So far, 10 crystals of four elements have been calculated with vdW-DF-cx in SIESTA, and their density and mean nearest-neighbour distance are listed in the table. Only the mean atomic mass does not come from the calculations, since it follows directly from the formula.

```
crystal      structure  density (g/cm³)  mean atomic mass (u)  mean nearest-neighbour distance (Å)
AlIn2TlSb4       P-4m2            5.687                118.51                               2.8008
Y6Tl2SiC         Fm-3m            6.172                 98.23                               2.6815
Ge2BiSbS5          R3m            5.025                 70.70                               2.6735
TiMo4Te6Se4       P3m1            7.188                100.88                               2.6670
TaMoTe2S2        P-6m2            7.659                 99.37                               2.6325
Hf3TeSe4S           Cm            7.367                112.33                               2.6313
GaInSbP           Pmm2            5.062                 84.32                               2.5474
BaCaPdO3          C2/c            5.976                 55.30                               2.1723
Ba2LaRuO6         C2/m            6.506                 61.06                               2.1593
Ca2LuTaO6       P4/mmm            6.434                 53.21                               2.1424
```

The largest mean nearest-neighbour distance in the table belongs to AlIn2TlSb4, at 2.8008 Å, and the smallest to Ca2LuTaO6, at 2.1424 Å. Crystals with a larger mean nearest-neighbour distance mostly have a higher mean atomic mass as well, though not in every case. The trend does not hold for Y6Tl2SiC and Hf3TeSe4S. Although Y6Tl2SiC has the larger mean nearest-neighbour distance (2.6815 Å against 2.6313 Å), its mean atomic mass is lower: 98.23 u against 112.33 u. Although Ge2BiSbS5 and TiMo4Te6Se4 have nearly the same mean nearest-neighbour distance (2.6735 Å and 2.6670 Å), their mean atomic masses differ clearly, at 70.70 u and 100.88 u.